# Calculated maximum gap near the Fermi level, maximum atomic spin moment, distance to the site's neighbours and change in volume per atom of point defects in crystals that contain scandium

Here are 19 point defects in crystals that contain scandium with their maximum gap near the Fermi level, maximum atomic spin moment, distance to the site's neighbours and change in volume per atom. Every value was computed with r2SCAN, and the runs were done in the unnamed code.

| crystal | crystal structure | defect | max. gap near the Fermi level (eV) | max. spin moment of an atom (μB) | mean distance to neighbours (Å) | change in volume (%) |
|---|---|---|---|---|---|---|
| ScGaSiGeO7 | P1 | B-doped, cell of 44 atoms | 3.4 | 0.46 | 1.4782 | −2.508 |
| LuScSi2O7 | C2 | F-doped, cell of 33 atoms | 4.9 | 0.34 | 1.6756 | 1.666 |
| BaSc2Se4O12 | P-1 | Fe-doped, cell of 38 atoms | 1.7 | 2.89 | 1.7336 | −0.528 |
| ScVO4 | I4_1/amd | Ti-doped, cell of 48 atoms | 3.0 | 0.15 | 1.8015 | 0.840 |
| Sc2Ge2O7 | C2/m | In-doped, cell of 33 atoms | 3.5 | 0.58 | 2.0102 | 3.380 |
| ScAl2InO6 | R3 | Ti-doped, cell of 40 atoms | 4.1 | 0.64 | 2.0327 | 2.007 |
| YScSi2O7 | C2 | Bi-doped, cell of 33 atoms | 2.9 | 0.35 | 2.0601 | 4.429 |
| ScTaO4 | P2/c | 25% Hf | 4.5 | 0.16 | 2.0867 | 1.657 |
| YScTa2O8 | P2 | Hf-doped, cell of 48 atoms | 4.6 | 0.08 | 2.1166 | −0.159 |
| ScAl2GaN4 | Pm | Zr-doped, +3% biaxial strain in the (010) plane, cell of 32 atoms | 2.3 | 0.18 | 2.1219 | −0.086 |
| ScSbO4 | I-4 | 6.25% F | 1.8 | 0.22 | 2.1481 | 0.072 |
| ScAlInN3 | P-3m1 | Ti-doped, cell of 48 atoms | 1.6 | 0.50 | 2.1754 | −0.625 |
| ScAlO3 | R3c | 25% Pb | 2.5 | 0.16 | 2.3246 | 11.622 |
| Sc2O3 | R-3c | 3.57% Pb | 2.3 | 0.15 | 2.3263 | 1.117 |
| YSc2In2N5 | Imm2 | C-doped, cell of 30 atoms | 0.6 | 0.48 | 2.3385 | 0.905 |
| Sc4C3 | I-43d | Pb-doped, cell of 28 atoms | 0.6 | 0.07 | 2.3411 | 1.976 |
| Y2Sc4O9 | R3 | 5.56% N | 2.0 | 0.67 | 2.3579 | 0.501 |
| ScAlBi2O6 | R3 | 25% Cd | 2.8 | 0.21 | 2.3888 | −3.395 |
| Sc2S3 | Fddd | Sb-doped, cell of 40 atoms | 0.3 | 0.37 | 2.9112 | 1.256 |

Among these crystals, Fe-doped BaSc2Se4O12 has the largest maximum atomic spin moment, at 2.89 μB, while Pb-doped Sc4C3 has the smallest maximum atomic spin moment, at 0.07 μB. Across this set, knowing the distance to the site's neighbours of a crystal says little about its maximum atomic spin moment.